**Point defects in crystals that contain oxygen: computed maximum shift of a host atom, outward shift of the neighbours, defect formation energy and gap between filled and empty levels**

For 6 point defects in crystals that contain oxygen, the maximum shift of a host atom, outward shift of the neighbours, defect formation energy and gap between filled and empty levels given here come from PBEsol calculations run in GPAW 26.7.0.

| crystal | crystal structure | defect | max. shift of a host atom (Å) | mean outward shift of neighbours (Å) | defect formation energy (eV) | gap between filled and empty levels (eV) |
|---|---|---|---|---|---|---|
| Zr2SiGeO8 | P-4m2 | O vacancy (next to 1 Ge and 1 Zr), cell of 23 atoms | 0.4 | -0.29 | 4.1 | 3.78 |
| Al2O3 | R3m | O vacancy (site 3 of 3), cell of 34 atoms | 0.7 | -0.12 | 1.8 | 3.10 |
| AlCuO2 | P6_3/mmc | O vacancy, cell of 31 atoms | 0.4 | -0.10 | 5.7 | 1.76 |
| Cu2O | R-3m | Cu vacancy (4-fold site), cell of 23 atoms | 0.1 | 0.00 | 0.0 | 0.00 |
| Mg3ZnO4 | Pm-3m | Mg vacancy, cell of 31 atoms | 0.1 | 0.11 | 7.6 | 0.00 |
| AlInCu2O4 | P-3m1 | In-on-Al antisite, cell of 32 atoms | 0.2 | 0.15 | 3.4 | 0.71 |

Averaged over the 3 crystals that contain copper, the gap between filled and empty levels is 0.82 eV, compared with 2.29 eV for the rest. Crystals with a larger gap between filled and empty levels mostly have a larger maximum shift of a host atom as well, though not without exception. The tendency does not hold for the O vacancy in Zr2SiGeO8 and the O vacancy in Al2O3. With a larger gap between filled and empty levels (3.78 eV against 3.10 eV), the O vacancy in Zr2SiGeO8 still has a smaller maximum shift of a host atom (0.4 Å against 0.7 Å).

Each defect is neutral, and atoms that are added or removed are exchanged with the pure elements.